The table lists the band gap and density of 16 crystals that contain potassium, calculated with r2SCAN in VASP 6.6.1.

| crystal | band gap (eV) | density (g/cm³) |
|---|---|---|
| K2IrF6 (P-3m1) | 0.000 | 4.9 |
| RbKPd3Te4 (Fdd2) | 0.575 | 5.6 |
| K2WOF4 (Cmcm) | 1.071 | 4.3 |
| KNiPS4 (P4_2/mnm) | 1.193 | 2.3 |
| K3P (Fm-3m) | 1.449 | 2.0 |
| K5NaTe3 (P-62m) | 1.555 | 2.5 |
| K5NaS3 (P-62m) | 1.888 | 1.8 |
| K6TaNbSe8 (R3) | 2.177 | 3.6 |
| K2SnPbF6 (P4/mmm) | 2.297 | 4.1 |
| KGe2Br5 (I4/mcm) | 2.310 | 3.9 |
| K4TeSe (P4/mmm) | 2.442 | 2.4 |
| KInS2 (R-3m) | 2.504 | 3.8 |
| K2TeCl6 (Fm-3m) | 2.701 | 2.7 |
| KI (CsCl type) | 4.037 | 3.5 |
| KTaO3 (Cmcm) | 4.654 | 4.4 |
| Cs3KF4 (Pm-3m) | 5.856 | 4.2 |

The density and the band gap showed no evident connection across these crystals. Of all entries, RbKPd3Te4 gave the highest density (5.6 g/cm³) and K5NaS3 the lowest (1.8 g/cm³).